This entry collects the maximum gap near the Fermi level and change in volume per atom of 10 arsenic-doped crystals. All values come from LDA calculations run in VASP.

```
crystal	crystal structure	defect	max. gap near the Fermi level (eV)	change in volume (%)
LiTaO3	R3c	As-doped, cell of 40 atoms	2.08	2.4
MgS	rock salt	As-doped, cell of 32 atoms	2.07	1.3
Mg3SeS2	P3m1	As-doped, cell of 24 atoms	1.96	1.7
SrCaO2	R-3m	As-doped, cell of 28 atoms	1.59	5.8
Mg3P2	Ia-3	As-doped, cell of 40 atoms	1.46	0.5
Zn4CdSe2S3	R3m	As-doped, cell of 30 atoms	0.89	-0.3
ZnCdSe2	P3m1	As-doped, cell of 36 atoms	0.63	-0.3
WSe2	P6_3/mmc	As-doped, −0.5% biaxial strain in the (0001) plane, cell of 24 atoms	0.59	-1.6
Si	diamond	As-doped, cell of 32 atoms	0.35	0.0
CeOs4P12	Im-3	As-doped, cell of 34 atoms	0.20	0.7
```

There is a broad tendency for the maximum gap near the Fermi level to follow the change in volume per atom, so that a larger change in volume per atom mostly comes with a larger maximum gap near the Fermi level. Compare As-doped CeOs4P12 with As-doped Zn4CdSe2S3. The former has the larger change in volume per atom, 0.7 % against -0.3 %, but its maximum gap near the Fermi level is smaller, 0.20 eV against 0.89 eV. Another departure from the trend appears with As-doped SrCaO2 and As-doped MgS. Although the change in volume per atom of As-doped SrCaO2 is larger (5.8 % compared with 1.3 % for As-doped MgS), its maximum gap near the Fermi level (1.59 eV) is smaller than that of As-doped MgS (2.07 eV). At 2.08 eV, the maximum gap near the Fermi level of As-doped LiTaO3 is the largest listed, whereas that of As-doped CeOs4P12, at 0.20 eV, is the smallest.